Point defects in crystals that contain oxygen: calculated change in volume per atom and distance to the site's neighbours

The table below lists the change in volume per atom and distance to the site's neighbours of 13 point defects in crystals that contain oxygen, which I calculated with PBEsol in the unnamed code.

| crystal | crystal structure | defect | change in volume (%) | mean distance to neighbours (Å) |
|---|---|---|---|---|
| ScAlBi2O6 | R3 | 25% Cd | -2.6 | 2.383 |
| Ta2O5 | Pmmn | 25% Rh | -2.2 | 1.951 |
| Ca3SiO | Imma | P-doped, cell of 40 atoms | -0.6 | 3.312 |
| Nb4O5 | P4_2/nmc | 5% N | -0.2 | 2.116 |
| In2Si2O7 | Fd-3m | H-doped, cell of 44 atoms | 0.0 | 2.015 |
| MgZn7O8 | Amm2 | 4.17% N | 0.1 | 1.947 |
| GaCuO2 | Pna2_1 | Ge-doped, cell of 32 atoms | 0.1 | 1.796 |
| CaV2O5 | Pmmn | 12.5% Nb | 1.5 | 1.780 |
| Si2N2O | Cmc2_1 | 6.25% Ru | 1.7 | 1.899 |
| Ba2In2O5 | Ima2 | Se-doped, cell of 36 atoms | 4.3 | 2.517 |
| BeO | wurtzite | 6.25% P | 6.7 | 2.004 |
| MgZnO2 | P4/mmm | La-doped, cell of 32 atoms | 7.8 | 2.335 |
| TiO2 | I4_1/amd | K-doped, cell of 30 atoms | 10.6 | 2.564 |

Within this table, the change in volume per atom does not follow the distance to the site's neighbours in either direction.